The table below lists formation energy and volume per atom for 9 crystals of three elements, all calculated with r2SCAN in the unnamed code.

```
crystal   structure  formation energy (eV/atom)  volume per atom (Å³)
La2Zr2O7      Fd-3m                      -3.805                  14.4
LiTi2O4      spinel                      -3.106                  10.5
Na3ClF2        C2/c                      -2.581                  15.7
Zn2SnO3        P3m1                      -1.334                  14.2
ThCu2Ge2     P4/nmm                      -0.520                  17.6
Sc3HfRu8        R3m                      -0.381                  16.1
PtSn3P2          P1                      -0.270                  22.9
BaMgAl3       I-4m2                      -0.232                  25.2
TaNb2In        P2/c                       0.171                  19.6
```

As a rule, crystals with a higher formation energy here also have a larger volume per atom, though not every pair follows it. The tendency does not hold for LiTi2O4 and La2Zr2O7. The formation energy is -3.106 eV/atom for LiTi2O4 and -3.805 eV/atom for La2Zr2O7, while the volume per atom is 10.5 Å³ and 14.4 Å³ respectively, so the volume per atom of LiTi2O4 is smaller. For the volume per atom, the extremes are BaMgAl3 (25.2 Å³) and LiTi2O4 (10.5 Å³).